**Computed Drude plasma energy, density of states near the Fermi level, product of resistivity and mean free path and mean nearest-neighbour distance for elemental crystals**

This table contains Drude plasma energy, density of states near the Fermi level, product of resistivity and mean free path and mean nearest-neighbour distance of 6 elemental crystals, computed at the RPBE level with VASP.

\begin{tabular}{lrrrrr}
\hline
crystal & structure & Drude plasma energy (eV) & DOS within 0.2 eV of the Fermi level (states/eV per atom) & resistivity × mean free path (×10⁻¹⁶ Ω m²) & mean nearest-neighbour distance (Å) \\
\hline
Rh & fcc & 9.652 & 1.4 & 3.3 & 2.7249 \\
Mo & bcc & 8.405 & 0.6 & 6.2 & 2.7478 \\
Pt & fcc & 8.313 & 1.9 & 3.7 & 2.8215 \\
Fe & bcc & 6.495 & 1.0 & 5.7 & 2.4773 \\
Li & hcp & 6.433 & 0.5 & 10.0 & 3.0989 \\
Hf & hcp & 4.094 & 0.8 & 14.0 & 3.1580 \\
\hline
\end{tabular}

Where the product of resistivity and mean free path is larger, the density of states near the Fermi level is usually lower. Not all crystals follow this pattern. For Pt, the product of resistivity and mean free path is 3.7 ×10⁻¹⁶ Ω m² and thus larger than the 3.3 ×10⁻¹⁶ Ω m² of Rh, while the density of states near the Fermi level of Pt (1.9 states/eV per atom) is higher than that of Rh (1.4 states/eV per atom). Of the listed crystals, Pt has the highest density of states near the Fermi level, at 1.9 states/eV per atom, and Li the lowest, at 0.5 states/eV per atom.